## Maximum atomic spin moment and maximum gap near the Fermi level of point defects in crystals that contain silicon

The table below lists the maximum atomic spin moment and maximum gap near the Fermi level of 6 point defects in crystals that contain silicon, calculated with PBEsol in SIESTA. The calculations start from structures that had been relaxed beforehand with PBE.

| crystal | crystal structure | defect | max. spin moment of an atom (μB) | max. gap near the Fermi level (eV) |
|---|---|---|---|---|
| Si2GeN4 | P2_1/m | 12.5% C | 0.53 | 2.0 |
| Si3GeO8 | P-4 | Ga-doped, cell of 24 atoms | 0.41 | 4.2 |
| Si3N4 | P31c | N-on-Si antisite (site 2 of 2), cell of 28 atoms | 0.36 | 1.3 |
| SiC | wurtzite | Si vacancy, cell of 47 atoms | 0.32 | 1.4 |
| Si5GeN8 | I-4 | N vacancy (next to 1 Ge and 2 Si), cell of 27 atoms | 0.32 | 1.2 |
| SiO2 | P3_121 | B-doped, cell of 27 atoms | 0.24 | 5.4 |

Among these crystals, B-doped SiO2 has the largest maximum gap near the Fermi level, at 5.4 eV, and the N vacancy in Si5GeN8 the smallest, at 1.2 eV. For the crystals listed, the maximum atomic spin moment and the maximum gap near the Fermi level appear to be unrelated in any clear way.